Calculated lattice parameter a and bulk modulus for crystals of the Cu3Au type

For each of 13 crystals of the Cu3Au type, the lattice parameter a and bulk modulus were calculated with AM05, using SIESTA, and are entered in the table.

| crystal | a (Å) | bulk modulus (GPa) |
|---|---|---|
| LiLa3 | 5.0477 | 27.39 |
| NaIn3 | 4.6482 | 31.30 |
| NaPb3 | 4.8926 | 32.57 |
| NaSn3 | 4.7051 | 39.31 |
| NaCd3 | 4.4427 | 39.76 |
| InAg3 | 4.1694 | 96.27 |
| Ag3Au | 4.0772 | 121.31 |
| Ag3Pt | 4.0177 | 139.95 |
| Cu3Ag | 3.7028 | 158.83 |
| Fe3Au | 3.7099 | 185.49 |
| Co3Au | 3.6386 | 199.43 |
| Ni3Au | 3.6324 | 206.11 |
| AuPt3 | 3.9556 | 248.66 |

AuPt3 has the highest bulk modulus, at 248.66 GPa. LiLa3 has the lowest, at 27.39 GPa. The bulk modulus broadly runs against the lattice parameter a: a larger lattice parameter a usually comes with a lower bulk modulus. The trend fails for AuPt3 and Cu3Ag. Although the lattice parameter a of AuPt3 is larger (3.9556 Å, against 3.7028 Å), its bulk modulus is higher, at 248.66 GPa against 158.83 GPa. For the 5 entries that contain gold, the mean bulk modulus comes to 192.20 GPa, against 70.67 GPa for the others.